For 14 crystals that contain germanium, the table gives the band gaps obtained from G0W0@PBEsol calculations in VASP 6.6.1. The crystal structures had been relaxed with PBEsol before these calculations. Mean atomic masses in the table follow directly from the formulas and are not results of the calculations.

```
crystal,mean atomic mass (u),band gap (eV)
Si3GeO8 (Cmmm),23.7,6.5
SiGeO4 (Cmmm),27.5,5.6
Li2ZnGeO4 (C2/m),27.0,4.8
ZnCdSiGeO6 (R3),37.4,4.3
ZrHfGeSnO8 (Pm),49.1,3.8
Hf2GeSnO8 (P2/m),56.4,3.7
GeC (P6_3mc),42.3,2.9
ZnGeN2 (R-3m),41.5,1.7
Cs2Ge2I3Br3 (Cm),103.1,0.9
Si5Ge3 (P-43m),44.8,0.9
SrGaGeH (P3m1),57.7,0.9
Si3Ge5 (P3m1),55.9,0.8
Si3Ge4Sn (P-43m),61.7,0.7
OsGe (P2_13),131.4,0.6
```

The band gap ranges from 0.6 eV for OsGe to 6.5 eV for Si3GeO8. Crystals with a higher mean atomic mass mostly have a smaller band gap. The tendency does not hold for ZrHfGeSnO8 and ZnGeN2. Of the two, ZrHfGeSnO8 has the higher mean atomic mass (49.1 u against 41.5 u), while its band gap is larger: 3.8 eV against 1.7 eV. Also at odds with the tendency are Hf2GeSnO8 and Si5Ge3. With 56.4 u against 44.8 u, Hf2GeSnO8 has the higher mean atomic mass, while its band gap is larger (3.7 eV compared with 0.9 eV for Si5Ge3). Averaged over the 6 crystals that contain oxygen, the band gap comes to 4.8 eV. For the others the mean is 1.2 eV. Although the mean atomic mass of Hf2GeSnO8 (56.4 u) is close to that of Si3Ge5 (55.9 u), the band gaps are clearly apart, 3.7 eV and 0.8 eV.

It remains open from calculations of this kind whether all these crystals can be made, since some exist only on paper.